**Product of resistivity and mean free path, lattice parameter c and density of states near the Fermi level of crystals of the WC type**

Calculated product of resistivity and mean free path, lattice parameter c and density of states near the Fermi level of 11 crystals of the WC type are given below. Method: PBE. Program: GPAW 26.7.0. Unlike the other values, the mean atomic mass is not computed. It is derived from the formula.

| crystal | mean atomic mass (u) | resistivity × mean free path (×10⁻¹⁶ Ω m²) | c (Å) | DOS within 0.2 eV of the Fermi level (states/eV per atom) |
|---|---|---|---|---|
| WC | 98 | 26.5 | 2.847 | 0.1 |
| MoC | 54 | 16.6 | 2.824 | 0.2 |
| AlCu | 45 | 12.4 | 4.067 | 0.2 |
| AlAg | 67 | 11.9 | 4.439 | 0.2 |
| LiPd | 57 | 11.9 | 4.183 | 0.3 |
| LiPt | 101 | 9.7 | 4.265 | 0.3 |
| CuPt | 129 | 8.2 | 4.366 | 0.4 |
| LiIr | 100 | 8.0 | 4.417 | 0.7 |
| LiRh | 55 | 7.4 | 4.377 | 0.9 |
| CoCu | 61 | 6.8 | 4.260 | 1.0 |
| IrRu | 147 | 5.0 | 4.350 | 1.0 |

Crystals with a larger product of resistivity and mean free path mostly have a lower density of states near the Fermi level. WC has the largest product of resistivity and mean free path in the table (26.5 ×10⁻¹⁶ Ω m²), IrRu the smallest (5.0 ×10⁻¹⁶ Ω m²).